For 10 crystals that contain indium, the bulk modulus, minimum optical phonon frequency and formation energy were calculated with PBE, using VASP. The results are collected in the following table.

```
crystal,bulk modulus (GPa),min. optical phonon at Γ (cm⁻¹),formation energy (eV/atom)
ZnIn2 (I4/mcm),41,46.7,0.0285
GaIn3N4 (Pm),130,85.8,-0.0113
In4NiAg (I422),66,52.1,-0.0328
InNi4Sb (P-6m2),144,50.5,-0.0959
GaInBiAs (R3m),42,35.2,-0.1136
In4Sb3P (P-43m),41,40.2,-0.1182
AlGaIn3Sb5 (Cm),40,36.6,-0.1285
In2AsP (R3m),54,48.1,-0.2304
AlInCu2Se4 (P-3m1),52,11.1,-0.3634
Al2InN3 (Immm),210,-99.9,-0.5399
```

- The minimum optical phonon frequency ranged from -99.9 cm⁻¹ for Al2InN3 to 85.8 cm⁻¹ for GaIn3N4.
- As a tendency, the formation energy increased along with the minimum optical phonon frequency across the table.
- An exception was found in In2AsP and GaInBiAs. Although the minimum optical phonon frequency was higher for In2AsP (48.1 cm⁻¹) than for GaInBiAs (35.2 cm⁻¹), the formation energy of In2AsP was lower: -0.2304 eV/atom against -0.1136 eV/atom.
- The tendency was likewise broken by In4NiAg when set beside ZnIn2. Its minimum optical phonon frequency was higher, 52.1 cm⁻¹ as opposed to 46.7 cm⁻¹ for ZnIn2, while its formation energy was lower, -0.0328 eV/atom as opposed to 0.0285 eV/atom.
- Splitting the table into the 3 crystals that contain aluminium and the rest gave mean values of the minimum optical phonon frequency of -17.4 cm⁻¹ and 51.2 cm⁻¹, respectively.

In the table of phonon frequencies, a negative entry stood for an imaginary frequency, and such a frequency showed that the structure was not stable in this form.